**Volume per atom and formation energy in crystals of space group Cm, calculated values**

The table holds 10 crystals of space group Cm. It lists their volume per atom and formation energy. UPET was used to compute these with PET-MAD-S 1.6. Unlike the other values, the mean atomic mass is not computed. It comes from the formula alone.

```
crystal,mean atomic mass (u),volume per atom (Å³),formation energy (eV/atom)
Cd3HgPb2Te4Se2,135.05,33.6,-0.499
Zn3HgTe3Se,107.31,28.7,-0.521
AlGa2SbAs2,73.01,24.8,-0.387
Si3Ge2SnC2,46.53,16.5,0.436
AlGa3In3BN8,43.97,12.1,-0.409
Al4Ga2AsP5,39.76,20.8,-0.644
AlIn3B2N6,39.76,11.1,-0.330
Al2AsN,35.72,15.8,-0.742
Be6TeS5,28.50,15.6,-1.069
ScAl6InN8,27.11,11.5,-1.412
```

The largest volume per atom belongs to Cd3HgPb2Te4Se2, with 33.6 Å³. The smallest belongs to AlIn3B2N6, with 11.1 Å³. Crystals with a larger volume per atom mostly have a higher mean atomic mass as well. This is a tendency, not a strict rule. Compare Be6TeS5 with AlIn3B2N6. The volume per atom is larger for Be6TeS5, at 15.6 Å³ against 11.1 Å³. The mean atomic mass of Be6TeS5, 28.50 u, is nevertheless lower than that of AlIn3B2N6, 39.76 u.